**Calculated band gaps for crystals of space group P4/nmm**

What follows is a table of band gaps for 10 crystals of space group P4/nmm, computed with GLLB-SC in GPAW. The structures were not relaxed with the same method. That step had been done with PBEsol beforehand. The mean atomic mass is not a result of the calculations. It follows directly from the formula.

```
crystal,mean atomic mass (u),band gap (eV)
Pb2SeS,131,0.8
PbIF,118,3.5
PbBrF,102,4.6
BaICl,100,6.2
BaHI,88,4.7
ZnPbPF,81,0.8
SrIF,78,7.2
SrBrF,62,8.7
SrCdF4,46,7.3
SrMgF4,31,11.5
```

The 4 crystals that contain strontium have a mean band gap of 8.7 eV, the others one of 3.4 eV. The band gap and the mean atomic mass mostly move in opposite directions here, with a larger band gap usually meaning a lower mean atomic mass. An example that does not fit is PbBrF, whose band gap of 4.6 eV is larger than the 0.8 eV of ZnPbPF, while its mean atomic mass, at 102 u, is higher than the 81 u of ZnPbPF.